Crystals that contain oxygen: calculated entropy at 298 K, elastic constant C44 and density

Using UPET with PET-OMAD-S, I calculated the entropy at 298 K, elastic constant C44 and density of 13 crystals that contain oxygen, as listed below.

| crystal | entropy at 298 K (J/(K·mol of atoms)) | C44 (GPa) | density (g/cm³) |
|---|---|---|---|
| SrO (rock salt) | 28.21 | 51 | 5.115 |
| OsO2 (rutile) | 17.56 | 91 | 11.699 |
| SiO2 (Pa-3) | 8.62 | 212 | 4.514 |
| Sc3InO (Pm-3m) | 26.76 | 63 | 5.213 |
| SiO2 (P3_221) | 14.86 | 53 | 2.580 |
| BaO (rock salt) | 37.42 | 34 | 6.087 |
| K2O (antifluorite) | 35.65 | 8 | 2.464 |
| ScAsO4 (I4_1/amd) | 17.85 | 81 | 4.357 |
| AlBO3 (R-3c) | 9.80 | 101 | 3.588 |
| KScO2 (R-3m) | 20.87 | 46 | 3.588 |
| BiAsO4 (I4_1/a) | 22.43 | 40 | 7.553 |
| CO2 (I-42d) | 7.00 | 172 | 3.199 |
| IrO2 (rutile) | 16.54 | 114 | 11.792 |

The lowest entropy at 298 K belonged to CO2 (7.00 J/(K·mol of atoms)) and the highest entropy at 298 K to BaO (37.42 J/(K·mol of atoms)). There was a general tendency for a higher entropy at 298 K to go with a lower elastic constant C44. This did not hold for SrO compared with BiAsO4. With a higher entropy at 298 K of 28.21 J/(K·mol of atoms) against 22.43 J/(K·mol of atoms), SrO still had a higher elastic constant C44, 51 GPa against 40 GPa.